For this report I calculated the effective hole mass and band gap of 10 crystals of three elements with PBE+D3(BJ), using CP2K 2026.2, and the results are collected in the table. The mean atomic mass in the table is not a result of my calculations. It follows directly from the formula of each crystal.

\begin{tabular}{lrrr}
\hline
crystal & hole mass (mₑ) & band gap (eV) & mean atomic mass (u) \\
\hline
AlGa2As3 (C222\_1) & 0.13 & 0.87 & 65.2 \\
Ga2AsP (Cm) & 0.15 & 0.99 & 61.3 \\
Ga8Se7S (P3m1) & 0.22 & 0.74 & 71.4 \\
Ga2SeS (P6\_3mc) & 0.32 & 1.16 & 62.6 \\
Al4SeS3 (P-6m2) & 0.57 & 1.20 & 35.4 \\
RbLaS2 (R-3m) & 0.70 & 2.44 & 72.1 \\
ZnSn5O6 (Pmm2) & 1.07 & 0.44 & 62.9 \\
ZnSn3O4 (I4mm) & 1.19 & 1.27 & 60.7 \\
NaLi2F3 (Immm) & 2.33 & 7.54 & 15.6 \\
Sr4H3F5 (P-43m) & 4.96 & 4.81 & 37.4 \\
\hline
\end{tabular}

At the top of the range for effective hole mass is Sr4H3F5 with 4.96 mₑ, and at the bottom is AlGa2As3 with 0.13 mₑ. There is a rough trend in the table. The crystals with a larger effective hole mass usually also have a larger band gap. An example that breaks the pattern is ZnSn5O6 compared with Ga2AsP. Its effective hole mass (1.07 mₑ) is larger than that of Ga2AsP (0.15 mₑ), and still its band gap (0.44 eV) is smaller than the 0.99 eV of Ga2AsP. The 4 crystals that contain gallium have a mean effective hole mass of 0.21 mₑ, while the others have a mean of 1.80 mₑ.